The table lists the density of states near the Fermi level, density and mean nearest-neighbour distance of 10 crystals that contain antimony. All values were calculated with rev-vdW-DF2 in VASP.

```
crystal     structure  DOS within 0.2 eV of the Fermi level (states/eV per atom)  density (g/cm³)  mean nearest-neighbour distance (Å)
AlB4Sb2N3          Cm                                                      0.105            4.020                                 1.65
Al2SbF          P-6m2                                                      0.420            4.087                                 2.55
SiSnSbN          P3m1                                                      0.126            4.639                                 2.12
AlB3Sb2N2        P3m1                                                      0.228            4.707                                 1.99
AlAgSb2Se5       P3m1                                                      0.169            6.018                                 2.74
Ge2BiSbSe5        R3m                                                      0.101            6.127                                 2.78
VGe2SbTe5        P3m1                                                      0.445            6.355                                 2.88
InGe2SbTe5       P3m1                                                      0.336            6.361                                 2.97
In2BiSbTe6         Pm                                                      0.116            6.770                                 3.00
WSbCl           P-6m2                                                      0.771            9.030                                 2.69
```

The mean nearest-neighbour distance ranges from 1.65 Å for AlB4Sb2N3 to 3.00 Å for In2BiSbTe6. The mean nearest-neighbour distance tends to follow the density. It is mostly larger where the density is higher. WSbCl and VGe2SbTe5 break the tendency. With 9.030 g/cm³, the density of WSbCl is higher than the 6.355 g/cm³ of VGe2SbTe5. Its mean nearest-neighbour distance, 2.69 Å, is smaller than the 2.88 Å of VGe2SbTe5. AlB3Sb2N2 and Al2SbF form another exception. AlB3Sb2N2 has the higher density, 4.707 g/cm³ against 4.087 g/cm³. Its mean nearest-neighbour distance is nonetheless smaller, 1.99 Å against 2.55 Å.